Crystals that contain barium, calculated Young's modulus, elastic constant C13, formation energy and Poisson's ratio

The table below lists Young's modulus, elastic constant C13, formation energy and Poisson's ratio for 12 crystals that contain barium, calculated with r2SCAN in VASP. These calculations do not show whether all of these crystals can be made. Some exist only on paper.

| crystal | Young's modulus (GPa) | C13 (GPa) | formation energy (eV/atom) | Poisson's ratio |
|---|---|---|---|---|
| Ba3P (P6_3/mcm) | 12 | 3 | -0.711 | 0.2992 |
| Ba3N (P6_3/mcm) | 12 | 3 | -0.479 | 0.3438 |
| BaMgSi (P4/nmm) | 63 | 23 | -0.476 | 0.2149 |
| Ba6SiGeO2 (P4/mmm) | 69 | 22 | -1.440 | 0.2315 |
| BaSiF6 (R-3m) | 77 | 31 | -3.842 | 0.3007 |
| BaCu2S2 (I4/mmm) | 87 | 45 | -1.125 | 0.2930 |
| Ba2TiPbO6 (P4mm) | 194 | 76 | -2.674 | 0.2443 |
| Ba2ZrPbO6 (P4/mmm) | 219 | 77 | -2.797 | 0.2533 |
| BaCaZr2O6 (P4/mmm) | 220 | 79 | -3.554 | 0.2779 |
| Ba2ZrTiO6 (P4mm) | 239 | 86 | -3.515 | 0.2353 |
| Ba2TiSnO6 (P4mm) | 243 | 88 | -2.957 | 0.2272 |
| Ba2TaAlO6 (P4/mmm) | 288 | 111 | -3.286 | 0.2248 |

Crystals with a higher elastic constant C13 mostly have a higher Young's modulus as well. Compare BaMgSi and Ba6SiGeO2: BaMgSi has the higher elastic constant C13 (23 GPa, 22 GPa), yet its Young's modulus of 63 GPa is lower than that of Ba6SiGeO2, 69 GPa. Averaged over the 7 crystals that contain oxygen, Young's modulus is 210 GPa. Over the other crystals it is 50 GPa.